### Formation energy, volume per atom and density for a set of crystals that contain germanium

For 9 crystals that contain germanium, the formation energy, volume per atom and density were calculated with PET-OMat-S using UPET 0.3.1. The results are collected in the following table.

| crystal | structure | formation energy (eV/atom) | volume per atom (Å³) | density (g/cm³) |
|---|---|---|---|---|
| Re6GeSnC2 | P4/mmm | 0.51 | 14.053 | 15.747 |
| Pt6Si2Ge | P-62m | −0.52 | 15.261 | 15.709 |
| Ni2Ir2SiGe3 | Pm | −0.38 | 14.436 | 10.752 |
| CoPdGe2 | Pmn2_1 | −0.28 | 14.931 | 8.636 |
| Co4Si3Ge | Im-3m | −0.29 | 11.232 | 7.256 |
| RhGe | zinc blende | −0.01 | 20.960 | 6.953 |
| GaGe3 | Fm-3m | 0.25 | 19.337 | 6.175 |
| GeSb2Se4 | I-4m2 | −0.15 | 26.796 | 5.595 |
| Li2GeSe3 | Imm2 | −0.78 | 24.256 | 3.690 |

The largest volume per atom in the table belongs to GeSb2Se4, at 26.796 Å³. The smallest belongs to Co4Si3Ge, at 11.232 Å³. In most cases, a crystal with a larger volume per atom has a lower density.

Comparing Pt6Si2Ge with Co4Si3Ge gives a counterexample. The volume per atom is larger for Pt6Si2Ge (15.261 Å³ against 11.232 Å³), while the density is higher (15.709 g/cm³ against 7.256 g/cm³). Density follows from the mean atomic mass and the volume per atom. For Pt6Si2Ge the heavier atoms, at 144.4 u on average against 49.1 u for Co4Si3Ge, more than compensate for its larger volume per atom, so Pt6Si2Ge is the denser. The 3 crystals that contain silicon have a mean volume per atom of 13.643 Å³, the remaining ones a mean of 20.055 Å³.